The following table gathers calculated band gaps for 11 crystals that contain oxygen. The calculations were performed in Quantum ESPRESSO at the WC level. Before these calculations, the structures were relaxed using r2SCAN. It should be borne in mind that the mean atomic mass follows from the formula rather than from the calculations.

\begin{tabular}{lrrr}
\hline
crystal & structure & band gap (eV) & mean atomic mass (u) \\
\hline
Ta3WO8 & Cmmm & 0.00 & 71 \\
RuGeO4 & Cmmm & 0.00 & 40 \\
Sr2TiRuO6 & Fm-3m & 0.00 & 42 \\
TiNbV2O8 & P2/m & 0.00 & 31 \\
MgVO3 & Cmcm & 0.94 & 25 \\
Al2CuAgO4 & P-6m2 & 1.05 & 36 \\
RbHf2GaO6 & P4/mmm & 1.70 & 61 \\
B6O & R-3m & 1.84 & 12 \\
LaSc3Bi2O9 & Cm & 2.24 & 56 \\
CaMoO4 & I4\_1/a & 3.38 & 33 \\
YInSi2O7 & C2 & 3.62 & 34 \\
\hline
\end{tabular}

Knowing the band gap of a crystal in this set would tell one little about its mean atomic mass.

With WC, calculated band gaps tend to fall below the measured values.